Given below are formation energy and maximum zone-centre phonon frequency without LO shift of 7 crystals of three elements, as calculated with PBE using VASP.

```
crystal   structure  formation energy (eV/atom)  max. phonon at Γ, no LO shift (cm⁻¹)
ZrAlC2       P4/mmm                     -0.0156                                   639
GaIn2N3        Imm2                     -0.0575                                   589
TiAl2W       P4/mmm                     -0.1461                                   306
NaAu3O2       P-3m1                     -0.2576                                   523
Zr2SiPb      Pmn2_1                     -0.3937                                   323
LaFe3Si2     P6/mmm                     -0.4159                                   404
ScAuTe2         R3m                     -0.6354                                   261
```

Where the maximum zone-centre phonon frequency without LO shift is higher, the formation energy is usually higher as well. Against this trend, the formation energy of LaFe3Si2 (-0.4159 eV/atom) is lower than that of TiAl2W (-0.1461 eV/atom), even though the maximum zone-centre phonon frequency without LO shift of LaFe3Si2 (404 cm⁻¹) is higher than that of TiAl2W (306 cm⁻¹). At -0.0156 eV/atom, the formation energy of ZrAlC2 is the highest in the table. The lowest is that of ScAuTe2, at -0.6354 eV/atom.